## Lattice parameter a and lattice parameter b for crystals of space group Pnma that contain iodine

Here we look at 6 crystals of space group Pnma that contain iodine. For each one, the table gives the lattice parameter a and lattice parameter b, calculated with rev-vdW-DF2 using VASP 6.6.1.

\begin{tabular}{lrr}
\hline
crystal & a (Å) & b (Å) \\
\hline
BiSI & 8.543 & 4.1776 \\
SnI2 & 10.500 & 4.4885 \\
AsSI & 8.389 & 3.8665 \\
SbSI & 8.536 & 4.0860 \\
GeICl & 8.532 & 4.0999 \\
SbSeI & 8.730 & 4.1432 \\
\hline
\end{tabular}

There is a tendency here: a larger lattice parameter a usually goes along with a larger lattice parameter b. The trend is not followed by SbSI and GeICl. The lattice parameter a of SbSI is larger (8.536 Å, against 8.532 Å for GeICl), while the lattice parameter b of SbSI, at 4.0860 Å, is smaller than the 4.0999 Å of GeICl. If you take only the 3 crystals that contain sulfur, their lattice parameter a averages 8.489 Å, compared with 9.254 Å for the rest. Look at the series AsSI 8.389 Å, SbSI 8.536 Å, BiSI 8.543 Å. Only one element is swapped, each time for the next one down its group, and the lattice parameter a goes up every time. The lattice parameter a runs from 8.389 Å for AsSI up to 10.500 Å for SnI2.